# Comparing mean nearest-neighbour distance and density across crystals with the fluorite structure

The mean nearest-neighbour distance and density shown below were not measured but calculated, with PET-OMat-S in UPET, for 10 crystals with the fluorite structure. One column needs no calculation at all: the mean atomic mass comes straight from the formula of each crystal.

```
crystal  mean nearest-neighbour distance (Å)  density (g/cm³)  mean atomic mass (u)
AuSb2                                 2.9751             9.02                146.83
CoGe2                                 2.4481             7.51                 68.06
TiBr2                                 2.8909             4.64                 69.22
TiF2                                  2.2485             4.07                 28.62
ZrCl2                                 2.7804             4.07                 54.04
CaBr2                                 3.1085             3.59                 66.63
MnAl2                                 2.5606             3.50                 36.30
MgO2                                  2.1762             2.95                 18.77
CaCl2                                 2.9212             2.40                 36.99
MgH2                                  2.0470             1.65                  8.77
```

As a rule of thumb for this table, a larger mean nearest-neighbour distance mostly comes with a higher mean atomic mass, even if not every pair of crystals follows it. The comparison of CaCl2 with CoGe2 goes against the trend. Although CaCl2 has the larger mean nearest-neighbour distance of the two, 2.9212 Å rather than 2.4481 Å, its mean atomic mass is lower: 36.99 u against 68.06 u. Likewise, CaBr2 and TiBr2 do not follow the pattern. With 3.1085 Å, CaBr2 has the larger mean nearest-neighbour distance, compared with 2.8909 Å for TiBr2, and yet the mean atomic mass of CaBr2, which is 66.63 u, is lower than that of TiBr2, which is 69.22 u. Of all the crystals listed, CaBr2 has the largest mean nearest-neighbour distance (3.1085 Å) and MgH2 the smallest (2.0470 Å).